# Calculated band gap, transverse speed of sound, lattice parameter a and formation energy for crystals of space group Fm-3m that contain bromine

Here you find 7 crystals of space group Fm-3m that contain bromine, each with its band gap, transverse speed of sound, lattice parameter a and formation energy. These numbers come from PBEsol calculations run in VASP 6.6.1.

<table>
<tr><th>crystal</th><th>band gap (eV)</th><th>transverse speed of sound (km/s)</th><th>a (Å)</th><th>formation energy (eV/atom)</th></tr>
<tr><td>Cs2PtBr6</td><td>1.25</td><td>1.12</td><td>10.6187</td><td>−1.2188</td></tr>
<tr><td>Cs2TeBr6</td><td>1.91</td><td>1.20</td><td>10.8684</td><td>−1.2577</td></tr>
<tr><td>Cs2AgBiBr6</td><td>1.10</td><td>1.38</td><td>11.1877</td><td>−1.2612</td></tr>
<tr><td>CsRbCd2Br6</td><td>0.69</td><td>1.67</td><td>10.9435</td><td>−1.3467</td></tr>
<tr><td>Rb2SnBr6</td><td>1.12</td><td>1.24</td><td>10.6274</td><td>−1.3623</td></tr>
<tr><td>Cs2CdPbBr6</td><td>1.66</td><td>1.42</td><td>11.3470</td><td>−1.3934</td></tr>
<tr><td>Cs2ZrBr6</td><td>2.71</td><td>1.18</td><td>10.7970</td><td>−1.8328</td></tr>
</table>

CsRbCd2Br6 has the highest transverse speed of sound of all entries (1.67 km/s), while Cs2PtBr6 has the lowest (1.12 km/s). On the whole, a higher transverse speed of sound tends to come with a larger lattice parameter a. This does not hold for CsRbCd2Br6 and Cs2AgBiBr6. The transverse speed of sound of CsRbCd2Br6 is higher (1.67 km/s against 1.38 km/s), but its lattice parameter a of 10.9435 Å is smaller than the 11.1877 Å of Cs2AgBiBr6.